# Results for sheets that contain sulfur: band gap, ionisation energy and electron affinity

My calculations with LDA in VASP gave the band gap, ionisation energy and electron affinity of the 8 sheets that contain sulfur shown in the table. Before these calculations, I had relaxed the crystal structures with PBE+D3(BJ).

```
crystal,form,band gap (eV),ionisation energy (eV),electron affinity (eV)
WMoS4,3 layers,1.0,5.5,4.486
As4Se3S3,single layer,0.8,5.5,4.736
PtS2,3 layers,0.5,5.6,5.110
MoS2,2 layers,1.2,5.6,4.483
Bi2Se2S,3 layers,0.3,5.8,5.441
GaInS2,2 layers,1.4,6.1,4.732
GaS,"turned 180°, S over a hollow",1.9,6.1,4.233
Zr2PtSnS8,2 layers,1.0,6.6,5.538
```

At the top of the range for band gap is GaS with 1.9 eV, and at the bottom is Bi2Se2S with 0.3 eV. When I compared the band gap with the electron affinity, a larger band gap was most of the time linked to a smaller electron affinity. An example that breaks the pattern is Zr2PtSnS8 compared with PtS2. Its band gap (1.0 eV) is larger than that of PtS2 (0.5 eV), and still its electron affinity (5.538 eV) is larger than the 5.110 eV of PtS2.